Using UPET 0.3.1 at the PET-OMAD-S level, we obtain the surface energy and mean nearest-neighbour distance for 9 films with (010) faces that contain iridium. The table below summarizes them.

\begin{tabular}{lrrrr}
\hline
crystal & crystal structure & film & surface energy (J/m²) & mean nearest-neighbour distance (Å) \\
\hline
RhIr3(010) & C2/m & 8.1 Å & 3.1 & 2.588 \\
NbIrSi(010) & Pnma & 7.6 Å & 2.9 & 2.443 \\
PtIr3(010) & Pmmn & 3.8 Å & 2.8 & 2.595 \\
PtIrSi2(010) & Pmc2\_1 & 18.1 Å & 2.4 & 2.379 \\
Pd2RhIr(010) & C2/m & 6.8 Å & 2.3 & 2.596 \\
PtIrSiGe(010) & Pmc2\_1 & 12.2 Å & 2.1 & 2.402 \\
TiIrSi2(010) & Pmc2\_1 & 14.0 Å & 1.6 & 2.398 \\
IrWO4(010) & Cmmm & 13.4 Å & 0.9 & 1.955 \\
TiIrO4(010) & Cmmm & 6.5 Å & 0.9 & 1.902 \\
\hline
\end{tabular}

The mean nearest-neighbour distance spans a range from 1.902 Å for TiIrO4(010) to 2.596 Å for Pd2RhIr(010). Crystals with a higher surface energy mostly have a larger mean nearest-neighbour distance as well. One exception concerns NbIrSi(010) and Pd2RhIr(010): NbIrSi(010) has the higher surface energy, 2.9 J/m² compared with 2.3 J/m², but its mean nearest-neighbour distance, 2.443 Å, is smaller than the 2.596 Å of Pd2RhIr(010).